**Survey of minimum direct gap, density, volume per atom and formation energy across crystals that contain carbon**

This table gives the minimum direct gap, density, volume per atom and formation energy of 11 crystals that contain carbon. The values are results of calculations with PBE+D3(BJ) in Quantum ESPRESSO.

```
crystal,structure,minimum direct gap (eV),density (g/cm³),volume per atom (Å³),formation energy (eV/atom)
GeSiC2,I-42d,1.5,4.7,11.09,0.01
SiSnC2,I-42d,1.3,5.5,12.85,0.23
BaGeCO,P3m1,1.1,5.6,17.69,-0.57
GeC,wurtzite,2.9,5.9,11.95,0.35
GeC,zinc blende,3.4,5.9,11.93,0.32
Ge2CO2,I-4m2,1.5,5.2,12.20,-0.70
Si3CO8,Cmmm,2.1,4.1,7.61,-1.79
SiPbC2,I-42d,1.5,7.8,13.72,0.60
Si2CO2,I-4m2,2.8,3.1,10.72,-1.58
GeC,P6_3mc,3.2,5.9,11.95,0.34
Be3CS,P3m1,2.1,2.3,10.09,-0.13
```

On the whole, the formation energy is higher where the density is higher. This is a tendency, not a law. Not every pair follows this. BaGeCO has a density of 5.6 g/cm³, and GeSiC2 one of 4.7 g/cm³. The formation energy of BaGeCO is lower, however, at −0.57 eV/atom compared with 0.01 eV/atom. The same holds for Ge2CO2 and Be3CS. The density of Ge2CO2 is 5.2 g/cm³, and that of Be3CS is 2.3 g/cm³. Thus Ge2CO2 has the higher density. Its formation energy of −0.70 eV/atom is nevertheless lower than the −0.13 eV/atom of Be3CS.